# Computed effective electron mass and volume per atom of crystals of four elements

Here are the effective electron mass and volume per atom for 7 crystals of four elements. All values were calculated with LDA, using VASP 6.6.1.

\begin{tabular}{lrrr}
\hline
crystal & structure & electron mass (mₑ) & volume per atom (Å³) \\
\hline
FeSiGeO6 & P2 & 1.701 & 15.90 \\
Hf2TeSO2 & P2\_1 & 0.935 & 15.98 \\
Pb3AsPO8 & R3m & 0.581 & 13.39 \\
KHf2AlO6 & Amm2 & 0.566 & 17.02 \\
Rb4CaCd3Cl12 & Im-3m & 0.335 & 26.87 \\
RbKGe2O3 & R-3m & 0.298 & 18.47 \\
YInAg2Te4 & P222\_1 & 0.150 & 33.24 \\
\hline
\end{tabular}

The volume per atom ranges from 13.39 Å³ for Pb3AsPO8 to 33.24 Å³ for YInAg2Te4. There is a general tendency for the volume per atom to fall as the effective electron mass rises, though not in every case. Compare FeSiGeO6 and Pb3AsPO8: the effective electron mass is larger for FeSiGeO6 (1.701 mₑ, against 0.581 mₑ), but the volume per atom is larger (15.90 Å³, against 13.39 Å³). LDA usually gives volumes slightly smaller than measured, and so densities that are slightly too high.